# Substitution energy, change in volume per atom and distance to the site's neighbours across a set of tin-doped crystals

The values in this table were calculated, not taken from elsewhere: substitution energy, change in volume per atom and distance to the site's neighbours for 9 tin-doped crystals, from PET-OMAD-S runs in UPET.

| crystal | crystal structure | defect | substitution energy (eV) | change in volume (%) | mean distance to neighbours (Å) |
|---|---|---|---|---|---|
| Ga3SbAs2 | P3m1 | Sn-doped, cell of 24 atoms | 0.7 | −0.13 | 2.5812 |
| Ga2InN3 | I-4m2 | Sn-doped, +2% biaxial strain in the (001) plane, cell of 30 atoms | 1.2 | 1.63 | 2.0868 |
| MgZn2S3 | P3m1 | Sn-doped, +1% biaxial strain in the (0001) plane, cell of 24 atoms | 2.0 | 3.21 | 2.7119 |
| Al7As5P2 | R3m | Sn-doped, cell of 42 atoms | 1.1 | 0.97 | 2.5611 |
| ZrHfCN | R3m | Sn-doped, cell of 28 atoms | 5.8 | 0.42 | 2.3112 |
| GaInSb2 | R3m | Sn-doped, cell of 28 atoms | 0.2 | 0.20 | 2.8069 |
| Ga3AlAs4 | P-43m | Sn-doped, cell of 32 atoms | 0.7 | 1.44 | 2.6107 |
| Pd4Si3Ge | R3 | Sn-doped, cell of 32 atoms | 0.2 | 1.44 | 2.8639 |
| AlGaO3 | R32 | Sn-doped, cell of 40 atoms | 5.2 | 2.76 | 2.0650 |

The substitution energy and the distance to the site's neighbours tended to move in opposite directions: where the substitution energy was higher, the distance to the site's neighbours was mostly smaller. One exception was Sn-doped MgZn2S3: its substitution energy was higher than that of Sn-doped Ga3SbAs2 (2.0 eV against 0.7 eV), yet its distance to the site's neighbours was larger (2.7119 Å against 2.5812 Å).

For the defect energies, the defects were neutral and atoms were exchanged with the pure elements.